Crystals that contain cadmium: Poisson's ratio and band gap

The 8 crystals that contain cadmium in the table below were treated with PBE+D3(BJ) in VASP 6.6.1, and their calculated Poisson's ratio and band gap are listed.

| crystal | Poisson's ratio | band gap (eV) |
|---|---|---|
| CdSe (NiAs type) | 0.40 | 0.000 |
| CdO (rock salt) | 0.34 | 0.000 |
| CdO (P4_2/mnm) | 0.43 | 0.000 |
| ZnCdAsI (P3m1) | 0.33 | 0.211 |
| CdS (zinc blende) | 0.38 | 1.115 |
| CdSnBr6 (R3) | 0.28 | 1.808 |
| TiCdCl6 (C2) | 0.30 | 1.884 |
| CdCl2 (R-3m) | 0.30 | 3.426 |

In general, the Poisson's ratio tends to be lower where the band gap is larger. The comparison of CdCl2 with CdSnBr6 runs counter to this trend. Although CdCl2 has the larger band gap of the two (3.426 eV against 1.808 eV), its Poisson's ratio is higher (0.30 against 0.28).